Computed maximum atomic spin moment and volume per atom for a set of crystals that contain iron

The table below lists the maximum atomic spin moment and volume per atom of 10 crystals that contain iron, as calculated with PBEsol in VASP. The mean atomic mass listed for each crystal is fixed by its formula rather than computed.

```
crystal	max. spin moment of an atom (μB)	volume per atom (Å³)	mean atomic mass (u)
Fe3N (P-6m2)	2.08	9.047	45
Fe3Co4Ni (P-6m2)	2.31	10.639	58
FeW (CsCl type)	1.70	13.188	120
Ta7Fe6 (R-3m)	1.21	14.136	123
Fe3Sn (P6_3/mmc)	2.21	13.191	72
Ca2FeNiO6 (P4/mmm)	2.52	10.207	29
FeSnPb2O6 (P4/mmm)	2.77	12.448	68
Fe3Ni2Pd (C2/m)	2.71	11.647	65
MnFeNi9Pt (P4mm)	3.21	11.047	70
FeAgS2O8 (C2/m)	3.99	12.784	30
```

A broad positive relation between volume per atom and mean atomic mass is observed: a larger volume per atom mostly goes with a higher mean atomic mass. Compare FeAgS2O8 and MnFeNi9Pt: the volume per atom is larger for FeAgS2O8 (12.784 Å³ against 11.047 Å³), whereas the mean atomic mass of FeAgS2O8 is lower (30 u against 70 u). This does not follow the tendency. A comparison of FeW and Fe3Sn shows that a similar volume per atom (13.188 Å³, 13.191 Å³) does not imply a similar mean atomic mass (120 u, 72 u). A mean volume per atom of 10.885 Å³ is obtained for the 4 crystals that contain nickel, compared with 12.466 Å³ for the others. The smallest volume per atom was calculated for Fe3N, 9.047 Å³, whereas Ta7Fe6 reaches the largest volume per atom in the set, 14.136 Å³.